### Crystals of space group Fm-3m that contain magnesium: density, density of states near the Fermi level and lattice parameter a

Calculations with PBE in SIESTA give the density, density of states near the Fermi level and lattice parameter a of 6 crystals of space group Fm-3m that contain magnesium, collected in the table below.

```
crystal     density (g/cm³)  DOS within 0.2 eV of the Fermi level (states/eV per atom)   a (Å)
Sr2MgReS6             4.292                                                       0.68   9.636
Sr2MgBiO6             5.813                                                       0.57   8.322
Sr2MgReSe6            5.473                                                       0.80  10.142
Li3Mg                 0.930                                                       0.54   6.856
LaMg3                 3.336                                                       0.52   7.500
Ca3Mg                 1.698                                                       1.17   8.269
```

As a rule, density and lattice parameter a rise together in this table. The tendency has exceptions, among them Sr2MgBiO6 and Sr2MgReS6. Although the density of Sr2MgBiO6 is higher, at 5.813 g/cm³ against 4.292 g/cm³, its lattice parameter a is smaller: 8.322 Å against 9.636 Å. Among the 3 crystals that contain strontium, the mean lattice parameter a is 9.367 Å. For all the others it is 7.542 Å. Sr2MgReSe6 tops the list for lattice parameter a with 10.142 Å, while Li3Mg comes last with 6.856 Å.